This table gives the formation energy, Fermi velocity, volume per atom and density of 10 crystals that contain carbon. The figures were calculated, using r2SCAN within GPAW.

| crystal | structure | formation energy (eV/atom) | mean Fermi velocity (×10⁵ m/s) | volume per atom (Å³) | density (g/cm³) |
|---|---|---|---|---|---|
| Nb2CN | Imm2 | −0.84 | 3.5 | 11.1 | 7.9 |
| ZrWSiC | R3m | −0.34 | 3.3 | 14.5 | 9.0 |
| TaNbCN | Pmm2 | −0.84 | 3.8 | 11.1 | 11.2 |
| HfMoC2 | P-4m2 | −0.08 | 4.0 | 14.1 | 8.8 |
| TiMoC2 | R-3m | −0.57 | 5.4 | 10.2 | 6.8 |
| InBC | P-6m2 | 0.38 | 7.7 | 12.2 | 6.2 |
| HfTaC | P3m1 | −0.71 | 3.2 | 15.0 | 13.7 |
| NbC | P6_3/mmc | −0.63 | 6.1 | 13.1 | 6.6 |
| Hf2TaC | Imm2 | −0.15 | 2.7 | 16.7 | 13.7 |
| Hf2GeC | Imm2 | −0.19 | 3.4 | 15.3 | 11.9 |

There is a tendency, rather than a strict rule, for a higher density to accompany a lower Fermi velocity. Compare TaNbCN with Nb2CN. The density is 11.2 g/cm³ for TaNbCN and 7.9 g/cm³ for Nb2CN, so TaNbCN has the higher density, but its Fermi velocity is higher: 3.8 ×10⁵ m/s against 3.5 ×10⁵ m/s. The highest Fermi velocity in the table belongs to InBC, at 7.7 ×10⁵ m/s, and the lowest to Hf2TaC, at 2.7 ×10⁵ m/s.